# Crystals that contain hafnium and their elastic constant C12, formation energy and mean nearest-neighbour distance

This table collects elastic constant C12, formation energy and mean nearest-neighbour distance for 6 crystals that contain hafnium, each calculated with PBEsol in Quantum ESPRESSO.

```
crystal                    C12 (GPa)  formation energy (eV/atom)  mean nearest-neighbour distance (Å)
ZrHfSiGeO8 (I-4)               193.1                       −2.96                                1.788
CsHfF3 (cubic perovskite)       42.1                       −2.39                                2.373
Hf3N4 (Fd-3m)                  180.0                       −1.78                                2.108
Zr2HfCN2 (P-3m1)               133.7                       −1.66                                2.260
ZrHf2C2N (I4mm)                158.3                       −1.35                                2.276
HfGaAu (half-Heusler)          111.9                       −0.53                                2.681
```

The formation energy is highest for HfGaAu and lowest for ZrHfSiGeO8, at −0.53 eV/atom and −2.96 eV/atom respectively. On the whole, formation energy follows mean nearest-neighbour distance: where the mean nearest-neighbour distance is larger, the formation energy tends to be higher. Compare CsHfF3 with Zr2HfCN2. CsHfF3 has the larger mean nearest-neighbour distance, 2.373 Å against 2.260 Å, and still its formation energy of −2.39 eV/atom is lower than the −1.66 eV/atom of Zr2HfCN2.